The table lists the volume per atom and maximum atomic spin moment of 8 crystals of two elements, calculated with vdW-DF-C09 in SIESTA.

| crystal | structure | volume per atom (Å³) | max. spin moment of an atom (μB) |
|---|---|---|---|
| MnNi | Amm2 | 10.6 | 1.876 |
| NiPt | R-3m | 13.1 | 0.720 |
| VAu3 | Cu3Au type | 16.9 | 2.776 |
| NiCl2 | R-3m | 18.7 | 1.421 |
| CrCl3 | R-3 | 20.9 | 2.793 |
| MnCl2 | R-3m | 21.6 | 4.601 |
| CrSb2 | Pnnm | 21.9 | 2.038 |
| NiBr2 | R-3m | 22.4 | 1.356 |

The maximum atomic spin moment ranges from 0.720 μB for NiPt to 4.601 μB for MnCl2. No clear link between the maximum atomic spin moment and the volume per atom is apparent in these data. Of the crystals in the table, 4 contain nickel. Their mean maximum atomic spin moment is 1.343 μB, while the others average 3.052 μB.